### Computed density of states near the Fermi level and work function, films that contain tin

We calculate the density of states near the Fermi level and work function of 7 films that contain tin with LDA, using SIESTA 5.4.2, and collect the results in the table below. All structures come from a prior relaxation with PBEsol.

<table>
<tr><th>crystal</th><th>crystal structure</th><th>film</th><th>DOS within 0.2 eV of the Fermi level (states/eV per atom)</th><th>work function (eV)</th></tr>
<tr><td>MnRh2Sn(110)</td><td>Heusler</td><td>4.4 Å</td><td>0.7</td><td>4.694</td></tr>
<tr><td>CuAuSn2(001)</td><td>Pnnm</td><td>6.4 Å</td><td>0.7</td><td>4.584</td></tr>
<tr><td>TiCo2Sn(110)</td><td>Heusler</td><td>4.2 Å</td><td>1.0</td><td>4.049</td></tr>
<tr><td>Mg2ZnNiSn2(11-20)</td><td>R3m</td><td>6.5 Å</td><td>0.5</td><td>4.021</td></tr>
<tr><td>GaSn2Pb2(100)</td><td>P2/c</td><td>18.3 Å</td><td>0.4</td><td>4.014</td></tr>
<tr><td>LiMgSn(110)</td><td>half-Heusler</td><td>9.0 Å</td><td>0.6</td><td>3.718</td></tr>
<tr><td>ScSn2S3(001)</td><td>–</td><td>8 Å, Sn at the surface</td><td>0.4</td><td>3.621</td></tr>
</table>

The table shows a tendency for work function and density of states near the Fermi level to rise together. The tendency does not hold for MnRh2Sn(110) and TiCo2Sn(110). With 4.694 eV against 4.049 eV, MnRh2Sn(110) has the larger work function, yet its density of states near the Fermi level (0.7 states/eV per atom) is lower than that of TiCo2Sn(110) (1.0 states/eV per atom). TiCo2Sn(110) and GaSn2Pb2(100) have nearly the same work function (4.049 eV and 4.014 eV), but clearly different densities of states near the Fermi level (1.0 states/eV per atom and 0.4 states/eV per atom).